# Minimum direct gaps of crystals of two elements: calculated values

The following table covers 10 crystals of two elements. The minimum direct gaps given there were calculated in the unnamed plane-wave code with DD-RSH-CAM. For the structures themselves, I relied on an earlier relaxation with r2SCAN. The mean atomic mass follows from the formula alone and was not calculated.

| crystal | structure | minimum direct gap (eV) | mean atomic mass (u) |
|---|---|---|---|
| AlSe | Pnnm | 2.672 | 53 |
| SiO2 | P3_221 | 11.238 | 20 |
| BiO2 | C2/c | 2.934 | 80 |
| SnF3 | Fm-3m | 6.954 | 44 |
| SrO2 | Cmcm | 7.602 | 40 |
| GeO2 | P3_121 | 8.007 | 35 |
| GeF3 | Fm-3m | 8.391 | 32 |
| SiF3 | Fm-3m | 8.752 | 21 |
| PbF3 | Fm-3m | 5.982 | 66 |
| CaO | rock salt | 7.608 | 28 |

Crystals with a larger minimum direct gap tend, on the whole, to have a lower mean atomic mass. An exception can be seen in BiO2, whose minimum direct gap (2.934 eV) is larger than that of AlSe (2.672 eV), while its mean atomic mass (80 u) is higher than that of AlSe (53 u). Down the group, the minimum direct gap becomes smaller at each step, as the series SiF3 8.752 eV, GeF3 8.391 eV, SnF3 6.954 eV, PbF3 5.982 eV shows.